**Computed band gap and effective electron mass for a set of crystals of four elements**

The table holds band gap and effective electron mass for 12 crystals of four elements. The values come from PBEsol calculations run in PySCF. No calculation lies behind the mean atomic mass. The formula fixes it.

| crystal | structure | band gap (eV) | mean atomic mass (u) | electron mass (mₑ) |
|---|---|---|---|---|
| La2LuScO6 | P3m1 | 3.6 | 59.4 | 1.15 |
| CsCdAs3O6 | R3 | 2.5 | 51.5 | 0.88 |
| YScInN3 | P3m1 | 1.1 | 48.5 | 0.46 |
| LaTaGe2O8 | I-4m2 | 3.0 | 49.4 | 0.42 |
| Cs4IClF2 | P4/m | 3.1 | 91.5 | 0.37 |
| Sr2HfPbO6 | P4/mmm | 1.9 | 65.7 | 0.29 |
| CaSn2PbO6 | P4/mmm | 1.4 | 58.1 | 0.23 |
| AlGaPN | Pmc2_1 | 0.7 | 35.4 | 0.22 |
| Al3GaSb2As2 | Cmm2 | 0.3 | 68.0 | 0.12 |
| AlInHgSe4 | I-4 | 0.9 | 94.0 | 0.11 |
| Al3GaSbAs3 | R3m | 0.5 | 62.1 | 0.09 |
| CsSnBrCl2 | P4/mmm | 0.3 | 80.5 | 0.08 |

Band gap and effective electron mass tend to rise together in this table. The tendency fails for Cs4IClF2 and CsCdAs3O6. Although Cs4IClF2 has the larger band gap (3.1 eV against 2.5 eV), its effective electron mass is smaller (0.37 mₑ against 0.88 mₑ). Of all entries, La2LuScO6 has the largest effective electron mass, at 1.15 mₑ, and CsSnBrCl2 the smallest, at 0.08 mₑ. The 5 crystals that contain oxygen have a mean effective electron mass of 0.59 mₑ, the others one of 0.21 mₑ.